The mean nearest-neighbour distance and density of 10 crystals of two elements are tabulated below. I obtained them from calculations with revPBE+D3(BJ), carried out in SIESTA 5.4.2. The mean atomic mass in the table is not a calculated result. It follows directly from the chemical formula.

| crystal | structure | mean nearest-neighbour distance (Å) | density (g/cm³) | mean atomic mass (u) |
|---|---|---|---|---|
| In2O3 | R-3c | 2.16 | 6.94 | 56 |
| Mg3Bi2 | P-3m1 | 2.95 | 6.02 | 98 |
| CdTe | zinc blende | 2.82 | 5.75 | 120 |
| Ga2O3 | C2/m | 1.89 | 5.72 | 37 |
| InSb | zinc blende | 2.83 | 5.62 | 118 |
| InAs | zinc blende | 2.65 | 5.50 | 95 |
| SrF2 | Pnma | 2.49 | 4.54 | 42 |
| Al2O3 | R-3c | 1.86 | 3.97 | 20 |
| MgO | rock salt | 2.11 | 3.57 | 20 |
| KF | rock salt | 2.68 | 2.50 | 29 |

Mean atomic mass and mean nearest-neighbour distance broadly move together. Most crystals with a higher mean atomic mass also have a larger mean nearest-neighbour distance. One exception is In2O3: its mean atomic mass is higher than that of KF (56 u against 29 u), yet its mean nearest-neighbour distance is smaller (2.16 Å against 2.68 Å). Of all entries, Mg3Bi2 shows the largest mean nearest-neighbour distance (2.95 Å), while Al2O3 shows the smallest mean nearest-neighbour distance (1.86 Å).